This file covers 17 crystals of space group Amm2. Their volume per atom, density and formation energy are results of calculations with PBEsol in GPAW 26.7.0, not measured values. Unlike the other columns, the mean atomic mass is obtained from the formula alone.

| crystal | volume per atom (Å³) | mean atomic mass (u) | density (g/cm³) | formation energy (eV/atom) |
|---|---|---|---|---|
| Si4GeC3 | 12.60 | 27.6 | 3.640 | 0.2036 |
| Ni2Cu3Ag | 11.92 | 69.3 | 9.653 | 0.0978 |
| CuAuPt4Sn2 | 16.18 | 159.8 | 16.399 | -0.2652 |
| TiNbAl2 | 16.11 | 48.7 | 5.019 | -0.3548 |
| Li2Nb3TeS6 | 19.14 | 51.0 | 4.430 | -1.1968 |
| Ti5NiSi2B | 13.48 | 40.6 | 4.995 | -0.6799 |
| W2SiGe3 | 14.55 | 102.3 | 11.671 | -0.1237 |
| NbTlF8 | 13.76 | 44.9 | 5.422 | -2.5456 |
| Ta2SiS | 16.23 | 105.5 | 10.795 | -0.2441 |
| Cu4Hg2GeSnSe8 | 23.59 | 92.4 | 6.503 | -0.2498 |
| AgAu2Sn | 18.48 | 155.1 | 13.938 | -0.0861 |
| Zr3Ti3Al2Ni | 17.76 | 58.9 | 5.507 | -0.2845 |
| NaLiCl2 | 20.34 | 25.2 | 2.058 | -1.7926 |
| HfTi3Si8 | 14.50 | 45.6 | 5.217 | -0.6521 |
| Al5Ag3 | 16.28 | 57.3 | 5.845 | -0.0472 |
| HfTiPb2O6 | 13.47 | 73.7 | 9.080 | -2.4547 |
| TiNbAl3PtRu4 | 14.14 | 82.1 | 9.641 | -0.6765 |

Within the table, the volume per atom is largest for Cu4Hg2GeSnSe8, at 23.59 Å³, and smallest for Ni2Cu3Ag, at 11.92 Å³. The values of the volume per atom and of the mean atomic mass appear unrelated across these crystals. Separating the 3 crystals that contain tin from the others gives mean values of the volume per atom of 19.42 Å³ and 15.31 Å³, respectively.

The data set includes crystals that exist only on paper. Whether each of them can be made is not something these calculations reveal.